Calculated formation energy and lattice parameter a for crystals of the CsCl type

We calculated formation energy and lattice parameter a for 9 crystals of the CsCl type with MACE-MPA-0, using MACE. The table gives the results.

| crystal | formation energy (eV/atom) | a (Å) |
|---|---|---|
| ScV | 0.355 | 3.390 |
| HfW | 0.185 | 3.360 |
| NbRu | -0.159 | 3.184 |
| HfMn | -0.185 | 3.172 |
| TaRu | -0.281 | 3.168 |
| MnPt | -0.382 | 3.115 |
| VRu | -0.229 | 3.005 |
| CoRh | 0.177 | 2.962 |
| VMn | -0.319 | 2.875 |

In most cases, the lattice parameter a increases as the formation energy does. Against this tendency, CoRh has a higher formation energy than TaRu (0.177 eV/atom against -0.281 eV/atom) and still a smaller lattice parameter a (2.962 Å against 3.168 Å).

Separating the 3 crystals that contain manganese gives a mean formation energy of -0.295 eV/atom for them and 0.008 eV/atom for the rest. Replacing one element by the next in its group gives no steady trend in the formation energy: VRu -0.229 eV/atom, NbRu -0.159 eV/atom, TaRu -0.281 eV/atom. The formation energy is highest for ScV, at 0.355 eV/atom, and lowest for MnPt, at -0.382 eV/atom.